## Outward shift of the neighbours and gap between filled and empty levels across a set of point defects in crystals that contain sulfur

Using the unnamed code at the PBE level, we computed the outward shift of the neighbours and gap between filled and empty levels of 6 point defects in crystals that contain sulfur. The table collects these results.

```
crystal	crystal structure	defect	mean outward shift of neighbours (Å)	gap between filled and empty levels (eV)
Zr2Sn2SeS7	Cm	Sn-on-S antisite (site 2 of 5), cell of 24 atoms	0.1	0.00
VS2O8	R3	O vacancy (site 3 of 8), cell of 32 atoms	0.6	0.20
Pb3Se2S	Immm	Se-on-Pb antisite (site 2 of 2), cell of 30 atoms	-0.1	0.29
Bi3SbS6	–	S vacancy (site 3 of 6), sheet, cell of 29 atoms	-0.2	0.97
Sn2SeS3	–	S-on-Se antisite, sheet, cell of 36 atoms	0.0	1.25
SnS2	I-42d	S vacancy, cell of 29 atoms	-0.3	1.65
```

In most cases, the crystal with the larger outward shift of the neighbours has the smaller gap between filled and empty levels. A counterexample is found in the O vacancy in VS2O8 and the Sn-on-S antisite in Zr2Sn2SeS7: 0.6 Å against 0.1 Å in outward shift of the neighbours, so the O vacancy in VS2O8 has the larger outward shift of the neighbours, but 0.20 eV against 0.00 eV in gap between filled and empty levels, so its gap between filled and empty levels is larger. Of the crystals in the table, the O vacancy in VS2O8 has the largest outward shift of the neighbours, 0.6 Å, and the S vacancy in SnS2 has the smallest, -0.3 Å.